**Films with (100) faces: calculated band gap, ionisation energy and electron affinity**

Using PBE0@PBE as implemented in GPAW 26.7.0, we computed the band gap, ionisation energy and electron affinity of 12 films with (100) faces. The table below summarizes these values. The crystal structures used here had been relaxed beforehand with a different method, PBE.

| crystal | crystal structure | film | band gap (eV) | ionisation energy (eV) | electron affinity (eV) |
|---|---|---|---|---|---|
| CaCdF4(100) | Pmmn | 3.9 Å | 6.962 | 9.6 | 2.6 |
| AlGaWO6(100) | P-42_1m | 6.9 Å | 4.628 | 9.4 | 4.8 |
| Ga2O3(100) | C2/m | 18.2 Å | 4.409 | 8.8 | 4.4 |
| NbSi2BiO8(100) | I-4m2 | 3.4 Å | 3.801 | 7.8 | 4.0 |
| SiGe5(100) | I-4m2 | 4.0 Å, H-capped | 3.283 | 5.7 | 2.4 |
| Ba4In2Te2S5(100) | P4/mbm | 4.2 Å | 3.243 | 5.5 | 2.3 |
| Cs2Se3(100) | Cmc2_1 | 4.1 Å | 3.098 | 5.5 | 2.4 |
| K2S3(100) | Cmc2_1 | 14.7 Å | 3.090 | 5.8 | 2.7 |
| AlGa2P3(100) | Cmc2_1 | 17.5 Å | 2.959 | 6.2 | 3.3 |
| SrZnPF(100) | P4/nmm | 8.1 Å | 2.731 | 4.8 | 2.0 |
| Ga3In2P5(100) | Imm2 | 8.0 Å | 2.710 | 6.1 | 3.4 |
| Al6Ga4As5P5(100) | – | 8 Å, P at the surface | 2.565 | 6.2 | 3.6 |

- As a rule, though not without exceptions, a higher ionisation energy goes along with a larger electron affinity in this set.
- Compare CaCdF4(100) with Al6Ga4As5P5(100). The ionisation energy is higher for CaCdF4(100) (9.6 eV against 6.2 eV), but the electron affinity of CaCdF4(100) is smaller (2.6 eV against 3.6 eV).
- The values of the electron affinity span from 2.0 eV, found for SrZnPF(100), to 4.8 eV, found for AlGaWO6(100).